For 9 films with (110) faces, the table lists minimum direct gap and electron affinity. These are calculated values, obtained with PBE0@PBE in GPAW 26.7.0. For the geometries, I used structures that had been relaxed with PBE beforehand.

| crystal | crystal structure | film | minimum direct gap (eV) | electron affinity (eV) |
|---|---|---|---|---|
| CdTe(110) | zinc blende | 9.4 Å | 2.721 | 3.43 |
| SiGe(110) | zinc blende | 4.0 Å, H-capped | 3.610 | 2.21 |
| CdS(110) | zinc blende | 18.8 Å | 2.859 | 4.16 |
| SnS2(110) | I-42d | 8.7 Å | 3.356 | 4.40 |
| Zn3SO2(110) | Cmc2_1 | 5.2 Å | 4.257 | 3.71 |
| Na2HgO2(110) | I4/mmm | 9.8 Å | 4.236 | 2.33 |
| Pb2SeS(110) | P4/mmm | 9.2 Å | 1.935 | 3.20 |
| AlN(110) | zinc blende | 6.2 Å | 4.639 | 2.64 |
| GaAs(110) | zinc blende | 12.2 Å | 2.093 | 3.53 |

The minimum direct gap does not follow the electron affinity in any clear way in this set. The electron affinity is largest for SnS2(110), at 4.40 eV, and smallest for SiGe(110), at 2.21 eV.